For each of 9 films with (11-20) faces, the table gives the surface energy relative to the bulk and H2 and electron affinity as calculated with r2SCAN in GPAW 26.7.0.

| crystal | crystal structure | film | surface energy against bulk and H2 (J/m²) | electron affinity (eV) |
|---|---|---|---|---|
| Ge3Sn(11-20) | R3m | 8.3 Å, H-capped | 0.343 | 3.5 |
| SiGe3(11-20) | R3m | 9.9 Å, H-capped | 0.308 | 3.3 |
| SiSn(11-20) | wurtzite | 6.3 Å, H-capped | 0.300 | 3.0 |
| SiGe(11-20) | P-6m2 | 7.8 Å, H-capped | 0.252 | 3.1 |
| Si2Ge3Sn(11-20) | P3m1 | 8.1 Å, H-capped | 0.213 | 3.3 |
| Si2GeSn(11-20) | P3m1 | 8.2 Å, H-capped | 0.201 | 3.3 |
| Si3Sn(11-20) | P3m1 | 8.0 Å, H-capped | 0.109 | 3.1 |
| Si5Sn(11-20) | P3m1 | 6.0 Å, H-capped | 0.099 | 3.3 |
| Si(11-20) | R-3 | 16.4 Å, H-capped | 0.078 | 4.0 |

The surface energy relative to the bulk and H2 of Ge3Sn(11-20) is the highest in the table, at 0.343 J/m², and that of Si(11-20) the lowest, at 0.078 J/m². The data show no evident relation between the surface energy relative to the bulk and H2 and the electron affinity.